Calculated volume per atom and density of crystals that contain aluminium

Listed below are the volume per atom and density of 10 crystals that contain aluminium, as calculated with PBEsol in VASP 6.6.1.

| crystal | structure | volume per atom (Å³) | density (g/cm³) |
|---|---|---|---|
| Al3BP4 | P-43m | 17.999 | 2.49 |
| Al3BAs2P2 | Pmm2 | 19.220 | 3.28 |
| MgAl4SnN6 | Cm | 11.489 | 4.03 |
| Mg2AlCuTe4 | I-42m | 30.013 | 4.49 |
| Al8CuRuMo2 | Pmm2 | 17.560 | 4.51 |
| Al2Cu | C2/m | 14.303 | 4.55 |
| Sr6AlInN6 | P-6 | 19.468 | 4.58 |
| LaAl2 | Cmmm | 22.650 | 4.71 |
| Ta2Al8NiCu | P4/mmm | 18.422 | 5.26 |
| Zr3Nb2Al3 | P6_3/mcm | 18.767 | 5.98 |

The highest density in the table belongs to Zr3Nb2Al3, at 5.98 g/cm³, and the lowest to Al3BP4, at 2.49 g/cm³. As far as this table goes, volume per atom does not follow density in any clear way.

The density of a crystal equals its mean atomic mass over its volume per atom. In units of u and Å³, this ratio times 1.6605 is the density in g/cm³. For Mg2AlCuTe4 the density is 4.49 g/cm³, for Al2Cu it is 4.55 g/cm³, almost the same. The volume per atom differs clearly, with 30.013 Å³ for Mg2AlCuTe4 and 14.303 Å³ for Al2Cu.